The refractive index at 589 nm, refractive index at 193 nm and extinction coefficient at 193 nm of 9 crystals that contain selenium were computed with r2SCAN+D3(BJ). VASP was used for all runs, and the table shows the results.

```
crystal,refractive index at 589 nm,refractive index at 193 nm,extinction coefficient at 193 nm
SiSe2 (CdI2 type),3.4,2.4,2.74
MoSe2 (P6_3/mmc),4.8,1.4,2.28
Ga3SbTe4Se2 (Pm),4.1,1.5,2.01
Hg4Se3S (Cc),3.6,1.2,1.90
TiSe5 (Cmcm),2.5,1.1,1.48
Sc3SbTe4Se2 (Pm),4.4,1.4,1.44
Bi2TeSe2 (R-3m),6.1,1.0,1.43
SbAs3Te4Se2 (Pm),5.8,0.9,1.32
Se2C (Cmce),2.9,1.3,0.51
```

Crystals with a higher extinction coefficient at 193 nm mostly have a higher refractive index at 193 nm as well. An exception to the trend: Hg4Se3S has a higher extinction coefficient at 193 nm than Sc3SbTe4Se2 (1.90 against 1.44), but a lower refractive index at 193 nm (1.2 against 1.4). SiSe2 has the highest extinction coefficient at 193 nm in the table, 2.74. Se2C has the lowest, 0.51.